Each row gives the calculated change in volume per atom and distance to the site's neighbours of one of 11 point defects in crystals that contain gold (r2SCAN, the unnamed code).

| crystal | crystal structure | defect | change in volume (%) | mean distance to neighbours (Å) |
|---|---|---|---|---|
| AuPt7 | Fm-3m | 3.57% Pd | −0.15 | 2.7973 |
| Al2Au | antifluorite | Zn-doped, cell of 48 atoms | −0.29 | 2.5729 |
| Ni4AgAuSn4 | Pm | 12.5% As | −1.59 | 2.4050 |
| CuAu | P4/mmm | 25% Ag | −0.26 | 2.7426 |
| Au5Sn | R32 | 5% Ga | 0.06 | 2.9467 |
| CeAuSn | P6_3mc | 25% La | 1.53 | 3.5065 |
| YAuGe | P6_3mc | Lu-doped, cell of 24 atoms | −0.62 | 3.2147 |
| RbIn2Au4 | I4/mcm | Cs-doped, cell of 28 atoms | 1.25 | 3.5439 |
| Cu3AuSn4 | P-3m1 | 25% Ge | −4.07 | 2.6999 |
| CuAuSn2 | P312 | 16.7% Ag | 1.70 | 2.8609 |
| Ca2AuN | Cmcm | 6.25% Ti | −2.39 | 1.8493 |

In most pairs of crystals, the one with the larger change in volume per atom also has the larger distance to the site's neighbours. Compare AuPt7 with 3.57% Pd and Lu-doped YAuGe: the change in volume per atom is −0.15 % against −0.62 %, so larger for AuPt7 with 3.57% Pd, but the distance to the site's neighbours of AuPt7 with 3.57% Pd, 2.7973 Å, is smaller than the 3.2147 Å of Lu-doped YAuGe. At the extremes of distance to the site's neighbours stand Cs-doped RbIn2Au4 with 3.5439 Å and Ca2AuN with 6.25% Ti with 1.8493 Å.